## Computed band gaps for a set of crystals that contain oxygen

For 8 crystals that contain oxygen, the band gaps are given in the following table. The values were obtained from calculations with r2SCAN+rVV10 in VASP. The crystal structures used here had been relaxed beforehand with a different method, PBEsol. The mean atomic mass is not calculated in the same way as the other columns. It is obtained from the formula alone.

\begin{tabular}{lrr}
\hline
crystal & mean atomic mass (u) & band gap (eV) \\
\hline
NaLiNb2O6 (R3) & 31.17 & 4.48 \\
ZrHf3O8 (Cmmm) & 62.89 & 4.01 \\
ScGa3O6 (R3) & 35.01 & 4.01 \\
HfTiPb2O6 (Fm-3m) & 73.68 & 2.83 \\
TiSnPb2O6 (Amm2) & 67.70 & 2.68 \\
WSnO5 (Pmn2\_1) & 54.65 & 1.08 \\
MgPtO2 (R-3m) & 62.85 & 0.00 \\
BaCaNb2O6 (P4/mmm) & 45.92 & 0.00 \\
\hline
\end{tabular}

The mean atomic mass does not follow the band gap in any clear way for the crystals listed here.